### Crystals that contain titanium: volume per atom and density

For 10 crystals that contain titanium we calculated the volume per atom and density with PBEsol+D4 in GPAW. The values are set out in the following table. The mean atomic mass is not a calculated result: it follows directly from the chemical formula.

```
crystal   structure  mean atomic mass (u)  volume per atom (Å³)  density (g/cm³)
TiAu         P4/nmm                   122                 16.29             12.5
TiRh3    Cu3Au type                    89                 13.57             10.9
Ti3Pt         Pm-3n                    85                 15.29              9.2
TiRh      CsCl type                    75                 14.35              8.7
ZrTiN2       P4/mmm                    42                 10.52              6.6
TiSe      NiAs type                    63                 16.24              6.5
Ti3Sn         Fm-3m                    66                 16.98              6.4
TiSe         P4/nmm                    63                 21.09              5.0
Ti3Al         Fm-3m                    43                 15.95              4.4
TiAl3          Pmm2                    32                 15.60              3.4
```

At the top of the range for density is TiAu, with 12.5 g/cm³. At the bottom is TiAl3, with 3.4 g/cm³. A higher density tends to go with a higher mean atomic mass, although not in every case.

ZrTiN2 and TiSe (P4/nmm) are an exception: the density of ZrTiN2 is higher (6.6 g/cm³ against 5.0 g/cm³), but its mean atomic mass of 42 u is lower than that of TiSe (P4/nmm) (63 u). For TiSe (P4/nmm), the volume per atom is 21.09 Å³, against 10.52 Å³ for ZrTiN2. That is why TiSe (P4/nmm) is the less dense crystal, even though its atoms are heavier.